Calculations with PBEsol in VASP give the maximum zone-centre phonon frequency without LO shift and volume per atom of 12 crystals that contain phosphorus. The table collects the results.

\begin{tabular}{lrr}
\hline
crystal & max. phonon at Γ, no LO shift (cm⁻¹) & volume per atom (Å³) \\
\hline
RbBa2PCl2 (P-6m2) & 249.35 & 34.73 \\
Ca2PBr (P-6m2) & 235.42 & 30.72 \\
AlIn4As2P3 (R3m) & 423.67 & 25.42 \\
Ca3P2 (P-3m1) & 274.63 & 25.30 \\
NaPTeSe (R3m) & 301.90 & 23.66 \\
Y2PF3 (Cmmm) & 513.61 & 23.42 \\
Ga3InP4 (P-43m) & 356.79 & 21.35 \\
MgSiP2 (I-42d) & 479.83 & 20.71 \\
Al3Ga2P4N (Cm) & 611.84 & 17.90 \\
Zr2TaP3 (I4/mmm) & 373.55 & 17.15 \\
LaRu2P2 (I4/mmm) & 388.58 & 17.05 \\
GaB2SbP2 (P3m1) & 720.43 & 16.46 \\
\hline
\end{tabular}

On the whole, the volume per atom is smaller where the maximum zone-centre phonon frequency without LO shift is higher. This is a tendency, not a law. Not every pair follows this. Y2PF3 has a maximum zone-centre phonon frequency without LO shift of 513.61 cm⁻¹, and Zr2TaP3 one of 373.55 cm⁻¹. The volume per atom of Y2PF3 is larger, however, at 23.42 Å³ compared with 17.15 Å³. AlIn4As2P3 is a further exception. Its maximum zone-centre phonon frequency without LO shift is higher than that of Ga3InP4, 423.67 cm⁻¹ against 356.79 cm⁻¹. Yet its volume per atom is larger, 25.42 Å³ against 21.35 Å³. Among these crystals, the volume per atom of RbBa2PCl2 is largest, namely 34.73 Å³. That of GaB2SbP2 is smallest, namely 16.46 Å³. The mean volume per atom is 18.57 Å³ among the 3 crystals that contain gallium. It is 24.24 Å³ among all other entries. Whether all of these crystals can be made is not shown by such calculations. Some of them are purely theoretical.